# Crystals of space group P3m1: volume per atom, maximum zone-centre phonon frequency without LO shift and effective electron mass

The table below gives the volume per atom, maximum zone-centre phonon frequency without LO shift and effective electron mass of 7 crystals of space group P3m1. All values come from PBE calculations carried out in the unnamed code.

| crystal | volume per atom (Å³) | max. phonon at Γ, no LO shift (cm⁻¹) | electron mass (mₑ) |
|---|---|---|---|
| InBN2 | 10.73 | 1182 | 0.1 |
| Y2GaN3 | 16.20 | 644 | 0.2 |
| Mg3TeS2 | 26.51 | 362 | 0.2 |
| Si4SnC5 | 11.60 | 904 | 0.3 |
| Mg2Pb2TeSe3 | 35.02 | 277 | 0.7 |
| Cd3Sn3Se5S | 32.91 | 209 | 0.7 |
| ZrCdSeC | 23.30 | 734 | 3.7 |

The maximum zone-centre phonon frequency without LO shift and the volume per atom largely run against each other: where the maximum zone-centre phonon frequency without LO shift is higher, the volume per atom is usually smaller. Compare Mg2Pb2TeSe3 with Cd3Sn3Se5S. The maximum zone-centre phonon frequency without LO shift of Mg2Pb2TeSe3 is higher (277 cm⁻¹ against 209 cm⁻¹), while its volume per atom is larger (35.02 Å³ against 32.91 Å³). For the volume per atom, Mg2Pb2TeSe3 marks the upper end of the table at 35.02 Å³, and InBN2 marks the lower end at 10.73 Å³. If we separate the 3 crystals that contain selenium from the rest, their mean volume per atom is 30.41 Å³, against 16.26 Å³ for the remainder.